**Results for films with (001) faces: electron affinity and ionisation energy**

Here are 17 films with (001) faces with their electron affinity and ionisation energy, calculated with PBE using VASP 6.6.1.

```
crystal         crystal structure                    film  electron affinity (eV)  ionisation energy (eV)
ZnO(001)                rock salt                   8.7 Å                   4.530                     5.2
Ge(001)                   diamond        13.0 Å, H-capped                   4.027                     4.6
Na2SO4(001)                  Fddd                   9.4 Å                   2.301                     6.9
Na4IrO4(001)                 I4/m                   7.1 Å                   3.385                     3.6
CaSe(001)               rock salt                  14.7 Å                   2.606                     4.8
Sc2AlN3(001)                 C2/m                  17.7 Å                   2.923                     3.6
HfO2(001)                I4_1/amd                  10.6 Å                   2.305                     5.9
SnF2(001)                P4_12_12                  19.3 Å                   2.607                     5.9
ScTaO4(001)                  P2/c                   7.7 Å                   3.493                     6.5
PbSe(001)               rock salt                  15.5 Å                   3.783                     4.5
Al4GeO8(001)                 C2/m                   7.6 Å                   4.901                     6.6
RbBiO2(001)                  C2/c                  12.6 Å                   2.233                     4.3
Mg2ZnSnO4(001)                  –  9 Å, Sn at the surface                   2.695                     4.5
SrLaI4(001)                  C2/c                  12.4 Å                   2.423                     2.6
SiGe4(001)                   C2/m        16.5 Å, H-capped                   3.784                     4.6
SrMgO2(001)                  Pnma                  11.4 Å                   2.836                     5.5
Mg2ZnO3(001)                 Immm                  13.6 Å                   2.976                     4.4
```

Na2SO4(001) has the highest ionisation energy in the table, at 6.9 eV, and SrLaI4(001) the lowest, at 2.6 eV. Between the electron affinity and the ionisation energy there is no clear connection in these results.